**Crystals that contain tin: densities of states near the Fermi level**

For 10 crystals that contain tin, the densities of states near the Fermi level were computed at the rSCAN level in VASP and are listed here. Structure relaxation had been done in advance, with rev-vdW-DF2. The column for mean atomic mass came from the formula alone, not from the calculations.

```
crystal     structure  mean atomic mass (u)  DOS within 0.2 eV of the Fermi level (states/eV per atom)
Sc2GeSnTe5        R3m                102.14                                                      0.198
CdSnS2         P4/nmm                 73.81                                                      0.195
Si3GeSn2C4       P3m1                 44.23                                                      0.152
ReSnSe4          P2/m                103.47                                                      0.413
WSnTe4           P3m1                135.49                                                      0.554
MoSn2Se4S2      P-3m1                 79.26                                                      0.207
Si4SnPbC4        P3m1                 48.63                                                      0.157
MoSn2S6          C2/m                 58.41                                                      0.293
WSnSe4           P2/m                103.07                                                      0.339
CdSnSe2        P4/nmm                 97.27                                                      0.228
```

In most cases, the crystals with the higher mean atomic mass also showed the higher density of states near the Fermi level. Comparing Sc2GeSnTe5 with MoSn2S6 gave an exception. Sc2GeSnTe5 had a higher mean atomic mass, 102.14 u against 58.41 u, and still a density of states near the Fermi level that was lower, 0.198 states/eV per atom against 0.293 states/eV per atom. WSnTe4 came out with the highest density of states near the Fermi level, 0.554 states/eV per atom, while Si3GeSn2C4 had the lowest density of states near the Fermi level, 0.152 states/eV per atom.